**Crystals of four elements: calculated band gaps**

Calculated values only: band gaps of 20 crystals of four elements, obtained with GPAW 26.7.0 at the HSE06@PBE level. Before these calculations, all structures had been relaxed using r2SCAN. The column for mean atomic mass is taken from the formula of each crystal.

| crystal | mean atomic mass (u) | band gap (eV) |
|---|---|---|
| ZrSiGe2O6 (Amm2) | 36.1 | 3.635 |
| LaAl2BiO6 (P-3m1) | 49.8 | 3.279 |
| YGaIn4N6 (P3) | 58.5 | 1.584 |
| Ag2GePbTe4 (Ama2) | 125.7 | 1.010 |
| Mg2Cd2HgTe5 (C2) | 111.2 | 1.737 |
| CsGeBr2Cl (Cm) | 80.2 | 1.901 |
| SrZrAl2O6 (P4/mmm) | 32.9 | 3.631 |
| Ge6SnPbTe8 (Cm) | 111.4 | 0.798 |
| Zr2HfPb3O9 (Cmmm) | 75.1 | 3.511 |
| Hf2SiGeO8 (Imm2) | 48.8 | 4.305 |
| Cs2TaNbO6 (Fm-3m) | 63.6 | 3.269 |
| Sr2IBr2Cl (P3m1) | 82.9 | 3.988 |
| AlGaAsP (R3m) | 50.7 | 2.011 |
| ZnCdC2O6 (R-3) | 29.8 | 5.225 |
| AlGa2SbAs2 (Cm) | 73.0 | 1.253 |
| Mg2Sb3AsO12 (Cmm2) | 37.8 | 2.979 |
| Ca2ZrSnS6 (P2_1/c) | 48.2 | 1.585 |
| AlGaInAs3 (Pm) | 72.7 | 1.183 |
| Sr3Zr2SnO9 (P4/mmm) | 47.2 | 4.585 |
| Mg4HfSiO8 (C2/m) | 30.8 | 5.168 |

The band gap mostly runs against the mean atomic mass here, with some exceptions. Not every pair fits. Sr2IBr2Cl has 82.9 u for the mean atomic mass and Ca2ZrSnS6 has 48.2 u, but the band gap of Sr2IBr2Cl (3.988 eV) is larger than that of Ca2ZrSnS6 (1.585 eV). Compare Hf2SiGeO8 and Ca2ZrSnS6. Their mean atomic masses almost match (48.8 u, 48.2 u), while their band gaps differ clearly (4.305 eV, 1.585 eV).